Below, 14 crystals of space group P4/mmm with their elastic constant C44, mean nearest-neighbour distance and Debye temperature, each value calculated at the MACE-MPA-0 level in MACE.

| crystal | C44 (GPa) | mean nearest-neighbour distance (Å) | elastic Debye temperature (K) |
|---|---|---|---|
| YScAl2O6 | 103 | 1.98 | 761.21 |
| La2AlFeO6 | 107 | 2.07 | 581.01 |
| Ba2TiNbO6 | 85 | 2.20 | 520.72 |
| Sr2HfTaO6 | 60 | 2.21 | 445.01 |
| HfWC2 | 164 | 2.24 | 548.53 |
| MnFeNiPt | 124 | 2.57 | 394.25 |
| NbCu6Mo | 91 | 2.58 | 305.19 |
| NbCo2Ir | 161 | 2.65 | 443.38 |
| KNaH2 | 14 | 2.65 | 392.04 |
| HfNiSi2 | 79 | 2.68 | 355.47 |
| Sc3AuRu2 | 49 | 2.79 | 326.80 |
| CdPbS2 | 20 | 2.89 | 225.57 |
| Y3Zn2Pd | 35 | 3.06 | 266.77 |
| GdPtSn2 | 42 | 3.17 | 199.75 |

In most cases, the crystal with the higher Debye temperature has the smaller mean nearest-neighbour distance. Compare HfNiSi2 with NbCu6Mo: Debye temperature 355.47 K against 305.19 K, so HfNiSi2 has the higher Debye temperature. Its mean nearest-neighbour distance, 2.68 Å, is still larger than the 2.58 Å of NbCu6Mo. The Debye temperature of YScAl2O6 is the highest in the set (761.21 K), and that of GdPtSn2 is the lowest (199.75 K).

Keep in mind that a calculation like this says nothing about whether each crystal can actually be made, and some are purely hypothetical.